**Calculated ionisation energy, surface energy and band gap for films that contain magnesium**

For 7 films that contain magnesium, I calculated the ionisation energy, surface energy and band gap with PBE in SIESTA, and the results are in the table below.

| crystal | crystal structure | film | ionisation energy (eV) | surface energy (J/m²) | band gap (eV) |
|---|---|---|---|---|---|
| Mg2Sn(111) | antifluorite | 7.9 Å | 3.2 | 0.509 | 0.49 |
| MgMnS2(010) | Cm | 5.5 Å | 4.4 | 0.741 | 0.44 |
| MgSnAs2(11-20) | R3m | 8.7 Å | 5.0 | 0.483 | 0.54 |
| Mg2Cd3Te4Se(010) | Cm | 9.2 Å | 5.6 | 0.280 | 1.96 |
| MgBe3O4(11-20) | P3m1 | 5.7 Å | 6.3 | 0.955 | 4.34 |
| Mg4CdS5(11-20) | R3m | 4.1 Å | 6.4 | 0.502 | 3.36 |
| MgSiO3(100) | C2/m | 10.4 Å | 6.5 | 1.164 | 2.94 |

Of all the crystals here, MgSiO3(100) has the highest ionisation energy (6.5 eV) and Mg2Sn(111) the lowest (3.2 eV). Where the band gap is larger, the ionisation energy tends to be higher too. MgBe3O4(11-20) doesn't follow this. Its band gap is larger than that of MgSiO3(100) (4.34 eV against 2.94 eV), yet its ionisation energy, 6.3 eV, is lower than the 6.5 eV of MgSiO3(100).